Computed bulk modulus, volume per atom and band gap across crystals that contain bromine

The table lists the bulk modulus, volume per atom and band gap of 6 crystals that contain bromine. All values were calculated with PBEsol in GPAW.

| crystal | bulk modulus (GPa) | volume per atom (Å³) | band gap (eV) |
|---|---|---|---|
| SrBr2 (fluorite) | 31.7 | 32.6 | 4.1 |
| SrCaPBr (P4/mmm) | 43.3 | 27.3 | 0.0 |
| CsRbSnBr6 (F-43m) | 11.9 | 34.2 | 1.2 |
| Sr2Ca2AsPBr2 (I4/mmm) | 41.9 | 27.9 | 0.0 |
| BaNa2BrN (P4/mmm) | 30.5 | 24.5 | 0.0 |
| KHfPBr2 (P-6m2) | 40.8 | 30.4 | 0.5 |

In most cases, where the band gap is larger, the volume per atom is larger. The trend fails for SrBr2 against CsRbSnBr6. Band gap: 4.1 eV and 1.2 eV. Volume per atom: 32.6 Å³ and 34.2 Å³. The volume per atom of SrBr2 is smaller despite the larger band gap. Group 1: the 3 crystals that contain phosphorus, mean band gap 0.2 eV. Group 2: all others, mean band gap 1.8 eV.